For 13 crystals of space group P6_3/mmc, the density and volume per atom were calculated with r2SCAN, using VASP, and are listed below. The mean atomic mass is taken from the formula, not calculated.

```
crystal  density (g/cm³)  mean atomic mass (u)  volume per atom (Å³)
KBr                  2.2                  59.5                 44.79
Pd                  11.8                 106.4                 14.99
GaSb                 5.6                  95.7                 28.15
SrTl2                8.7                 165.5                 31.55
KCl                  1.6                  37.3                 38.57
KF                   2.1                  29.0                 22.94
Cr                   7.3                  52.0                 11.88
Rh                  12.4                 102.9                 13.81
Nb                   7.2                  92.9                 21.42
Co                   9.8                  58.9                  9.97
KI                   2.5                  83.0                 55.58
SnSe2                6.6                  92.2                 23.20
ZrB                  5.7                  51.0                 14.83
```

Crystals with a higher density tend to have a smaller volume per atom. The tendency does not hold for SrTl2 compared with ZrB. Although the density of SrTl2 is higher, at 8.7 g/cm³ against 5.7 g/cm³, its volume per atom of 31.55 Å³ is larger than the 14.83 Å³ of ZrB. Density equals mean atomic mass over volume per atom. For SrTl2 the mass is 165.5 u, for ZrB it is 51.0 u. The heavier atoms of SrTl2 make it denser than ZrB despite its larger volume per atom. The mean density is 2.1 g/cm³ among the 4 crystals that contain potassium and 8.3 g/cm³ among the others. In the table, the density of Rh (12.4 g/cm³) is the highest, and that of KCl (1.6 g/cm³) the lowest.